# Maximum zone-centre phonon frequency without LO shift, minimum optical phonon frequency and mean nearest-neighbour distance of crystals of space group P-3m1

I ran CHGNet 0.3.0 calculations in the chgnet package for 15 crystals of space group P-3m1. The table gives their maximum zone-centre phonon frequency without LO shift, minimum optical phonon frequency and mean nearest-neighbour distance. Unlike the other columns, the mean atomic mass is fixed by the formula.

| crystal | mean atomic mass (u) | max. phonon at Γ, no LO shift (cm⁻¹) | min. optical phonon at Γ (cm⁻¹) | mean nearest-neighbour distance (Å) |
|---|---|---|---|---|
| W2MoO9 | 50.64 | 966.83 | −202.35 | 1.93 |
| Li2SnO2 | 32.92 | 517.02 | 122.33 | 2.10 |
| Si5Ge | 35.51 | 400.56 | 41.47 | 2.38 |
| Al3Pt2 | 94.22 | 282.00 | 69.21 | 2.53 |
| Sn3Se2S | 91.02 | 139.26 | 28.44 | 2.98 |
| Cd3Se2S | 87.87 | 122.46 | −109.78 | 2.82 |
| La3Al2FeO9 | 44.70 | 736.29 | −138.19 | 2.06 |
| In3Pt2 | 146.92 | 103.70 | 19.46 | 2.80 |
| FeNi2O3 | 36.87 | 379.45 | −49.28 | 2.13 |
| Sr2MnPbO6 | 53.34 | 578.41 | −94.42 | 2.11 |
| Ga3Pt2 | 119.87 | 158.11 | −46.28 | 2.58 |
| Ti3CN2 | 30.60 | 564.24 | 119.29 | 2.13 |
| Rb2PtC2 | 78.01 | 1699.74 | 39.67 | 2.17 |
| Gd2O3 | 72.50 | 449.77 | 90.90 | 2.33 |
| La2O3 | 65.16 | 410.99 | 65.98 | 2.44 |

Mean nearest-neighbour distance and maximum zone-centre phonon frequency without LO shift mostly move in opposite directions. Where the mean nearest-neighbour distance is larger, the maximum zone-centre phonon frequency without LO shift is usually lower. Compare Rb2PtC2 with Li2SnO2. Rb2PtC2 has the larger mean nearest-neighbour distance of the two, 2.17 Å against 2.10 Å. Its maximum zone-centre phonon frequency without LO shift is still higher, 1699.74 cm⁻¹ against 517.02 cm⁻¹.

The phonon frequencies are listed in the table. Imaginary frequencies appear there with a negative sign. A structure with such a frequency is not stable in this form.